**Results on outward shift of the neighbours, defect formation energy and maximum shift of a host atom for antimony vacancies in crystals that contain antimony**

The table below lists the outward shift of the neighbours, defect formation energy and maximum shift of a host atom of 11 antimony vacancies in crystals that contain antimony, as calculated with PET-OMat-S+D3(BJ) in UPET.

| crystal | crystal structure | defect | mean outward shift of neighbours (Å) | defect formation energy (eV) | max. shift of a host atom (Å) |
|---|---|---|---|---|---|
| Sb4AsTe4Br | – | Sb vacancy (site 4 of 4), sheet, cell of 19 atoms | -0.4 | 1.005 | 2.128 |
| Sb2Se3 | Pnma | Sb vacancy (6-fold site), cell of 39 atoms | 0.0 | 2.115 | 0.267 |
| BiSb3Te4Se2 | – | Sb vacancy (next to 3 Se and 3 Te), sheet, cell of 19 atoms | -0.1 | 2.135 | 0.342 |
| Bi2SbTe3 | P3m1 | Sb vacancy (site 2 of 2), cell of 35 atoms | 0.0 | 0.908 | 0.171 |
| BiSbTe2Se | R3m | Sb vacancy (site 1 of 2), cell of 29 atoms | -0.1 | 1.654 | 0.159 |
| InSb | zinc blende | Sb vacancy, cell of 31 atoms | -0.4 | 2.076 | 0.593 |
| Al3In2Sb5 | R3m | Sb vacancy (site 3 of 5), cell of 29 atoms | -0.4 | 2.864 | 1.431 |
| Cd2Sb2Te5 | P-3m1 | Sb vacancy, cell of 35 atoms | -0.1 | 1.555 | 0.454 |
| Y4Bi3Sb | Pm-3m | Sb vacancy, cell of 31 atoms | 0.1 | 3.540 | 0.072 |
| Al5GaSb4P2 | Cm | Sb vacancy (site 2 of 4), cell of 35 atoms | -0.4 | 2.467 | 0.782 |
| GaAlSb2 | P3m1 | Sb vacancy (site 1 of 6), cell of 35 atoms | -0.5 | 2.759 | 0.702 |

Among all entries, the defect formation energy is highest for the Sb vacancy in Y4Bi3Sb, with 3.540 eV, and lowest for the Sb vacancy in Bi2SbTe3, with 0.908 eV. The values of outward shift of the neighbours and defect formation energy do not appear to be related in any systematic way here. Averaged over the 5 crystals that contain tellurium, the defect formation energy is 1.451 eV. For the remaining crystals the mean is 2.637 eV.

The defects treated here are neutral. The energies correspond to atoms exchanged with the pure elements.